We used Quantum ESPRESSO with PBEsol to calculate the formation energy and mean nearest-neighbour distance of 14 crystals of space group R3m. The table shows the values. Mean atomic masses are taken from the formulas, not from the calculations.

```
crystal      formation energy (eV/atom)  mean atomic mass (u)  mean nearest-neighbour distance (Å)
B2AsN                            0.0718                 27.64                                 1.71
GaBAsN                          −0.3262                 42.37                                 1.79
Si2GeN4                         −0.8230                 26.40                                 1.85
LiMg2Mn3O8                      −2.1470                 24.88                                 1.92
NbSi6Ge2C5                       0.1231                 33.34                                 2.04
SrZrHfPbO6                      −2.9943                 66.05                                 2.13
HfGeSnC                          0.4495                 95.46                                 2.25
NbCu3Se3S                       −0.5262                 69.06                                 2.35
Co3NiCu                          0.0556                 59.81                                 2.43
NiCu2Pt                         −0.0073                 95.22                                 2.51
CdHgSeS                         −0.3710                106.01                                 2.56
MgCd4Te3Se2                     −0.5273                101.47                                 2.69
Cd4HgTe3Se2                     −0.3696                119.10                                 2.71
K4ZnAsP                         −0.4000                 46.81                                 2.83
```

The mean nearest-neighbour distance tends to be larger in crystals whose mean atomic mass is higher. An exception is HfGeSnC. Its mean atomic mass is higher than that of K4ZnAsP (95.46 u against 46.81 u), but its mean nearest-neighbour distance is smaller: 2.25 Å against 2.83 Å. The largest mean nearest-neighbour distance in the table is that of K4ZnAsP, 2.83 Å. The smallest is that of B2AsN, 1.71 Å.